**Calculated volume per atom and formation energy of crystals that contain silicon**

The table below lists the volume per atom and formation energy of 10 crystals that contain silicon. All values were calculated with LDA in VASP.

| crystal | structure | volume per atom (Å³) | formation energy (eV/atom) |
|---|---|---|---|
| Si2Ge2SnPb | Cm | 25.893 | 0.1888 |
| SiPb3S8 | R-3m | 23.243 | -0.2264 |
| ZrHfSiGe | Pmm2 | 17.577 | -0.6052 |
| NiPd4Pt3Si8 | Pm | 14.173 | -0.6697 |
| Zr3Si3N8 | P-6 | 13.267 | -1.3957 |
| CoNiRuSi6 | Imm2 | 13.183 | -0.4954 |
| TaSi3C4 | P3m1 | 11.098 | -0.0511 |
| Hf4TiSi2GeO16 | P-4m2 | 10.988 | -3.4673 |
| Fe4Si3C | R3 | 9.905 | -0.3255 |
| Si2CN | R-3m | 8.600 | 0.0728 |

We find no clear connection between the volume per atom and the formation energy for these crystals. The volume per atom is largest for Si2Ge2SnPb (25.893 Å³) and smallest for Si2CN (8.600 Å³). The mean volume per atom is 9.868 Å³ for the 3 crystals that contain carbon and 16.903 Å³ for all other entries. Although the volume per atom of TaSi3C4 (11.098 Å³) is close to that of Hf4TiSi2GeO16 (10.988 Å³), the two differ clearly in formation energy, with -0.0511 eV/atom and -3.4673 eV/atom.